## Band gap, elastic constant C11 and bulk modulus of crystals that contain cadmium

I ran 7 crystals that contain cadmium through the unnamed plane-wave code at the r2SCAN level. The table gives their band gap, elastic constant C11 and bulk modulus.

<table>
<tr><th>crystal</th><th>structure</th><th>band gap (eV)</th><th>C11 (GPa)</th><th>bulk modulus (GPa)</th></tr>
<tr><td>Mg2ZnCdO4</td><td>P4/mmm</td><td>0.89</td><td>260.0</td><td>165.0</td></tr>
<tr><td>CdSiAs2</td><td>I-42d</td><td>1.09</td><td>104.9</td><td>68.3</td></tr>
<tr><td>CdHgS2</td><td>P-4m2</td><td>0.62</td><td>87.0</td><td>59.5</td></tr>
<tr><td>Cd2HgSe2S</td><td>P3m1</td><td>0.18</td><td>79.0</td><td>53.7</td></tr>
<tr><td>CdTe</td><td>P3_221</td><td>0.60</td><td>65.5</td><td>45.2</td></tr>
<tr><td>CdTe</td><td>zinc blende</td><td>1.17</td><td>51.6</td><td>40.3</td></tr>
<tr><td>Mg2Cd3Te5</td><td>I-4m2</td><td>1.81</td><td>61.7</td><td>39.0</td></tr>
</table>

The highest elastic constant C11 in the table belongs to Mg2ZnCdO4 (260.0 GPa). The lowest belongs to CdTe (zinc blende) (51.6 GPa). If you sort by elastic constant C11, the bulk modulus mostly rises along with it. A higher elastic constant C11 tends to mean a higher bulk modulus. Compare Mg2Cd3Te5 with CdTe (zinc blende). Mg2Cd3Te5 has a higher elastic constant C11 (61.7 GPa against 51.6 GPa). Its bulk modulus, though, is lower: 39.0 GPa against 40.3 GPa. The mean elastic constant C11 is 59.6 GPa for the 3 crystals that contain tellurium. For all others it is 132.7 GPa.